This table holds the calculated birefringence and volume per atom of 7 crystals that contain lithium. The calculations were done in Quantum ESPRESSO at the PBEsol level.

| crystal | structure | birefringence, extraordinary less ordinary index | volume per atom (Å³) |
|---|---|---|---|
| LiTaO3 | R-3 | -0.353 | 11.10 |
| LiSbF6 | Fm-3m | 0.000 | 15.26 |
| Cs3LiBr4 | Pm-3m | 0.000 | 42.44 |
| K3Li5S4 | P-43m | 0.000 | 22.44 |
| Na5Li3Te4 | P-43m | 0.000 | 28.54 |
| Li2PtF6 | P4_2/mnm | 0.066 | 10.97 |
| Li2NbAgS4 | P-42m | 0.303 | 26.64 |

For these crystals, the birefringence and the volume per atom appear to be unrelated.